For a first look at point defects in crystals that contain aluminium, the table shows the density of states near the Fermi level and maximum atomic spin moment of 12 of them, as calculated with r2SCAN in VASP. A different method, PBEsol, was used earlier to relax the crystal structures.

<table>
<tr><th>crystal</th><th>crystal structure</th><th>defect</th><th>DOS within 0.4 eV of the Fermi level (states/eV per atom)</th><th>max. spin moment of an atom (μB)</th></tr>
<tr><td>MnAl2FeRh4</td><td>P4/mmm</td><td>Rh vacancy, cell of 31 atoms</td><td>0.3</td><td>3.88</td></tr>
<tr><td>AlCoCu2</td><td>P4mm</td><td>Mn-doped, cell of 32 atoms</td><td>0.5</td><td>3.55</td></tr>
<tr><td>MnAlCo2</td><td>Heusler</td><td>Fe-doped, cell of 32 atoms</td><td>0.6</td><td>2.92</td></tr>
<tr><td>MnAlGe</td><td>P4/nmm</td><td>Al-on-Mn antisite, cell of 24 atoms</td><td>0.3</td><td>2.59</td></tr>
<tr><td>AlGaFe3</td><td>R-3m</td><td>16.7% Cd</td><td>0.6</td><td>2.33</td></tr>
<tr><td>AlPt</td><td>P2_13</td><td>Fe-doped, cell of 32 atoms</td><td>0.3</td><td>2.17</td></tr>
<tr><td>Al2NiO4</td><td>spinel</td><td>Bi-doped, cell of 28 atoms</td><td>0.2</td><td>1.50</td></tr>
<tr><td>Al4Co3Ni2Ru3</td><td>P2/m</td><td>16.7% Pd</td><td>0.8</td><td>1.43</td></tr>
<tr><td>Al3CoNiCu</td><td>Amm2</td><td>Fe-doped, cell of 24 atoms</td><td>0.4</td><td>1.39</td></tr>
<tr><td>Al2CoNi</td><td>P4/mmm</td><td>25% Pt</td><td>0.3</td><td>1.06</td></tr>
<tr><td>Al7Co</td><td>P-6m2</td><td>Cu-doped, cell of 32 atoms</td><td>0.4</td><td>0.91</td></tr>
<tr><td>AlNi3</td><td>Cu3Au type</td><td>11.1% Ge</td><td>0.6</td><td>0.32</td></tr>
</table>

Of all the crystals in the table, the Rh vacancy in MnAl2FeRh4 has the largest maximum atomic spin moment, 3.88 μB, and AlNi3 with 11.1% Ge has the smallest, 0.32 μB. Knowing the density of states near the Fermi level of a crystal here does not tell you much about its maximum atomic spin moment. The crystals that contain manganese, 3 in all, have a mean maximum atomic spin moment of 3.13 μB, while the other crystals have a mean of 1.63 μB.